Mean nearest-neighbour distance, density of states near the Fermi level and work function computed for films with (001) faces that contain sulfur

For 8 films with (001) faces that contain sulfur, the table gives the mean nearest-neighbour distance, density of states near the Fermi level and work function as calculated in the unnamed plane-wave code at the PBEsol level.

| crystal | crystal structure | film | mean nearest-neighbour distance (Å) | DOS within 0.2 eV of the Fermi level (states/eV per atom) | work function (eV) |
|---|---|---|---|---|---|
| Sn4S5(001) | I4/m | 8.3 Å | 2.66 | 0.46 | 4.6 |
| LuS(001) | – | 11 Å, Lu at the surface | 2.62 | 0.49 | 2.6 |
| LuScS2(001) | – | 11 Å, Sc at the surface | 2.57 | 0.61 | 2.9 |
| Mn2ZnS3(001) | Immm | 10.7 Å | 2.39 | 0.48 | 4.3 |
| GaMo4S8(001) | F-43m | 9.7 Å | 2.31 | 0.41 | 5.0 |
| CuAsS(001) | – | 11 Å, As at the surface | 2.21 | 0.42 | 4.9 |
| Ni5P8S2(001) | – | 14 Å, S at the surface | 2.19 | 0.36 | 5.1 |
| CoS2(001) | Pa-3 | 8.1 Å | 2.18 | 0.48 | 4.9 |

The density of states near the Fermi level ranges from 0.36 states/eV per atom for Ni5P8S2(001) to 0.61 states/eV per atom for LuScS2(001). The work function and the density of states near the Fermi level tend to move in opposite directions: a larger work function usually comes with a lower density of states near the Fermi level. The tendency does not hold for CoS2(001) and Sn4S5(001). Although CoS2(001) has a larger work function (4.9 eV against 4.6 eV), its density of states near the Fermi level of 0.48 states/eV per atom is higher than the 0.46 states/eV per atom of Sn4S5(001).